What follows are 11 crystals of four elements with their Poisson's ratio, mean nearest-neighbour distance and formation energy. Every value comes from our own SevenNet-0 calculations in SevenNet.

| crystal | structure | Poisson's ratio | mean nearest-neighbour distance (Å) | formation energy (eV/atom) |
|---|---|---|---|---|
| LaLuTa2O8 | P-1 | 0.322 | 1.9792 | -3.29 |
| MgZrAl2O6 | P4/mmm | 0.281 | 1.9726 | -2.66 |
| AlGa2P3O12 | C2 | 0.166 | 1.5870 | -2.34 |
| Ba2NaRuO6 | Fm-3m | 0.301 | 2.1570 | -1.85 |
| Ti4SN4O | Cm | 0.301 | 1.9271 | -1.57 |
| AlGaW2S8 | Cm | 0.308 | 2.3261 | -0.58 |
| La3Fe4Ir4B6 | Fmm2 | 0.362 | 2.2610 | -0.53 |
| InNiCuPd | Pmmm | 0.395 | 2.6627 | -0.20 |
| CsAuC2N2 | R-3 | 0.331 | 1.6610 | -0.18 |
| Fe2Co3Ni2Pt7 | P4mm | 0.365 | 2.6305 | -0.08 |
| MnFeNi9Pt | Amm2 | 0.364 | 2.4678 | -0.04 |

On the whole, the Poisson's ratio goes up as the mean nearest-neighbour distance goes up. Expect some exceptions. For Ba2NaRuO6 and CsAuC2N2 the rule breaks down. The mean nearest-neighbour distance is 2.1570 Å for Ba2NaRuO6 and 1.6610 Å for CsAuC2N2, while the Poisson's ratio is 0.301 for Ba2NaRuO6 and 0.331 for CsAuC2N2, so the Poisson's ratio of Ba2NaRuO6 is lower.